Record of formation energy, minimum optical phonon frequency, mean nearest-neighbour distance and maximum zone-centre phonon frequency without LO shift for crystals that contain hydrogen

Below: formation energy, minimum optical phonon frequency, mean nearest-neighbour distance and maximum zone-centre phonon frequency without LO shift for 11 crystals that contain hydrogen, as calculated with MACE-MPA-0 in MACE.

| crystal | formation energy (eV/atom) | min. optical phonon at Γ (cm⁻¹) | mean nearest-neighbour distance (Å) | max. phonon at Γ, no LO shift (cm⁻¹) |
|---|---|---|---|---|
| TiTeH2O6 (R-3) | -1.48 | -1339.7 | 1.5752 | 1255.2 |
| TaNbH2O6 (R-3) | -2.09 | -1338.2 | 1.5906 | 1250.5 |
| TaNiH (Amm2) | -0.09 | -197.2 | 1.8059 | 1021.3 |
| HgSnH2O4 (Pmc2_1) | -1.20 | 10.0 | 1.4564 | 2866.9 |
| LuYH6O6 (P-6) | -2.11 | 32.2 | 1.1763 | 3683.8 |
| Mg3H2Cl4 (I4/mmm) | -1.26 | 50.3 | 2.1376 | 1636.0 |
| HfVH3 (Cmcm) | -0.32 | 56.5 | 1.8484 | 1589.1 |
| Cs2ScInH6 (Fm-3m) | -0.18 | 60.9 | 2.3311 | 1146.8 |
| BaSrH4 (P4/mmm) | -0.55 | 96.8 | 2.6032 | 979.6 |
| ScNbH2 (Pmmm) | -0.34 | 123.0 | 1.9540 | 1338.1 |
| CuSiH2O4 (Pm) | -1.60 | 134.3 | 1.3687 | 2691.1 |

The maximum zone-centre phonon frequency without LO shift was highest for LuYH6O6 (3683.8 cm⁻¹) and lowest for BaSrH4 (979.6 cm⁻¹). In most cases, a crystal with a larger mean nearest-neighbour distance showed a lower maximum zone-centre phonon frequency without LO shift. Against this tendency, the maximum zone-centre phonon frequency without LO shift of Mg3H2Cl4 (1636.0 cm⁻¹) was higher than that of TaNbH2O6 (1250.5 cm⁻¹), even though Mg3H2Cl4 had the larger mean nearest-neighbour distance (2.1376 Å against 1.5906 Å). Another exception was found for HfVH3 and TiTeH2O6. HfVH3 showed a larger mean nearest-neighbour distance than TiTeH2O6, 1.8484 Å against 1.5752 Å, while its maximum zone-centre phonon frequency without LO shift was higher, 1589.1 cm⁻¹ against 1255.2 cm⁻¹. The mean maximum zone-centre phonon frequency without LO shift was 2349.5 cm⁻¹ among the 5 crystals that contain oxygen and 1285.1 cm⁻¹ among the rest.

Imaginary phonon frequencies were entered in the table as negative numbers. Any such entry showed that the structure was not stable in this form. Whether every one of these crystals can actually be made was not settled by the calculations, and some are known only on paper.